## The density, minimum optical phonon frequency and maximum zone-centre phonon frequency without LO shift of crystals of space group P-6m2 as calculated

This table holds calculated density, minimum optical phonon frequency and maximum zone-centre phonon frequency without LO shift for 11 crystals of space group P-6m2. I ran the calculations in the unnamed code at the r2SCAN+rVV10 level.

```
crystal	density (g/cm³)	min. optical phonon at Γ (cm⁻¹)	max. phonon at Γ, no LO shift (cm⁻¹)
W3MoO8	9.496	17.3	750.0
NbW3Se8	8.399	14.7	322.9
WMoSe4	7.981	23.3	354.3
WMoSe2S2	7.187	24.8	428.7
NbReS4	6.059	28.2	413.8
InSe	5.465	18.2	228.5
NbMoS4	4.661	27.1	450.1
InS	4.633	21.6	296.3
ZrMoS4	4.319	25.3	431.0
ScPbPBr2	4.031	-61.5	394.0
TiNbS4	3.798	26.2	399.3
```

The minimum optical phonon frequency and the density do not appear to be related in any clear way here.

Where the table gives a phonon frequency below zero, the frequency is in fact imaginary. I take this to mean that the structure is not stable in this form.